The volumes per atom of 12 crystals of space group P6_3/mmc were calculated with RPBE, using VASP, and are collected in the table. Unlike the other columns, the mean atomic mass comes directly from the formula.

```
crystal  mean atomic mass (u)  volume per atom (Å³)
Bi                     208.98                 32.57
Ba                     137.33                 69.30
Te                     127.60                 33.44
In                     114.82                 28.80
Sr                      87.62                 58.55
As                      74.92                 19.70
Mn                      54.94                 11.13
Cr                      52.00                 12.15
P                       30.97                 14.88
Na                      22.99                 39.68
B                       10.81                  7.99
Be                       9.01                  8.11
```

Crystals with a higher mean atomic mass mostly have a larger volume per atom as well. The tendency does not hold for As and Na. Although As has the higher mean atomic mass of the two (74.92 u, 22.99 u), its volume per atom of 19.70 Å³ is smaller than the 39.68 Å³ of Na. Likewise, Bi and Sr do not follow the pattern. Bi has the higher mean atomic mass, 208.98 u against 87.62 u. Its volume per atom, however, is smaller than the one obtained for Sr: 32.57 Å³ compared with 58.55 Å³. At 69.30 Å³, the volume per atom of Ba is the largest in the table. That of B, 7.99 Å³, is the smallest.